What follows are calculated distance to the site's neighbours, change in volume per atom and maximum gap near the Fermi level for 9 arsenic-doped crystals. I did the calculations in GPAW at the PBEsol level.

```
crystal  crystal structure                                                              defect  mean distance to neighbours (Å)  change in volume (%)  max. gap near the Fermi level (eV)
BP             zinc blende                                          As-doped, cell of 32 atoms                             2.04                  1.03                                1.21
ZnS            zinc blende                                          As-doped, cell of 32 atoms                             2.37                  0.84                                1.75
Al2CS                  R3m                                          As-doped, cell of 28 atoms                             2.39                  1.27                                1.00
SiGeS4                 I-4                                          As-doped, cell of 30 atoms                             2.40                 -0.03                                0.85
SiGe                    Cm                                          As-doped, cell of 32 atoms                             2.46                 -0.16                                0.31
Si2Ge                   Cm                                          As-doped, cell of 24 atoms                             2.46                  0.26                                0.24
Si2Ge3                  Cm                                          As-doped, cell of 30 atoms                             2.47                  0.51                                0.38
Na3AlP2               Ibam                                          As-doped, cell of 24 atoms                             2.52                  1.00                                1.31
GeTe                   R3m  As-doped, +1% biaxial strain in the (0001) plane, cell of 32 atoms                             2.80                 -1.73                                0.29
```

Where the maximum gap near the Fermi level is larger, the change in volume per atom is mostly larger as well. As-doped ZnS and As-doped Al2CS don't fit the trend. Although As-doped ZnS has the larger maximum gap near the Fermi level (1.75 eV versus 1.00 eV), its change in volume per atom is smaller: 0.84 % against 1.27 %.